### Surface energy, density of states near the Fermi level and mean nearest-neighbour distance of films with (111) faces

Calculated with PBEsol in Quantum ESPRESSO, the surface energy, density of states near the Fermi level and mean nearest-neighbour distance of 14 films with (111) faces are listed here.

| crystal | crystal structure | film | surface energy (J/m²) | DOS within 0.2 eV of the Fermi level (states/eV per atom) | mean nearest-neighbour distance (Å) |
|---|---|---|---|---|---|
| Au(111) | bcc | 5.6 Å | 1.03 | 0.22 | 2.6446 |
| Cu(111) | fcc | 8.2 Å | 1.65 | 0.33 | 2.5035 |
| Al(111) | fcc | 14.0 Å | 0.97 | 0.47 | 2.8366 |
| CoSi2(111) | fluorite | 6.1 Å | 1.67 | 0.57 | 2.2734 |
| RuGe2(111) | fluorite | 13.5 Å | 0.78 | 0.65 | 2.4878 |
| ScIr3(111) | Cu3Au type | 11.2 Å | 2.34 | 1.03 | 2.7065 |
| AgPt3(111) | Cu3Au type | 6.8 Å | 1.63 | 1.13 | 2.7509 |
| MnNi3(111) | Cu3Au type | 8.1 Å | 2.41 | 1.16 | 2.4457 |
| Ir(111) | fcc | 6.6 Å | 2.74 | 1.27 | 2.6576 |
| Mn3Ge(111) | Cu3Au type | 6.2 Å | 2.10 | 1.40 | 2.4732 |
| Zr(111) | fcc | 12.9 Å | 1.66 | 1.40 | 3.0700 |
| Pt(111) | fcc | 20.5 Å | 1.91 | 1.84 | 2.7624 |
| TaCo3(111) | Cu3Au type | 4.1 Å | 3.02 | 1.85 | 2.4203 |
| Mo(111) | bcc | 3.6 Å | 3.36 | 1.87 | 2.4725 |

The highest density of states near the Fermi level is that of Mo(111), at 1.87 states/eV per atom, and the lowest is that of Au(111), at 0.22 states/eV per atom. As a rule, though not in every case, the crystals with a higher density of states near the Fermi level also have a higher surface energy. Zr(111) and ScIr3(111) go against this tendency. The density of states near the Fermi level of Zr(111) is 1.40 states/eV per atom and that of ScIr3(111) is 1.03 states/eV per atom, but the surface energy of Zr(111), 1.66 J/m², is lower than that of ScIr3(111), 2.34 J/m². The density of states near the Fermi level hardly separates Pt(111) (1.84 states/eV per atom) from TaCo3(111) (1.85 states/eV per atom). Their surface energies, 1.91 J/m² and 3.02 J/m², are clearly apart.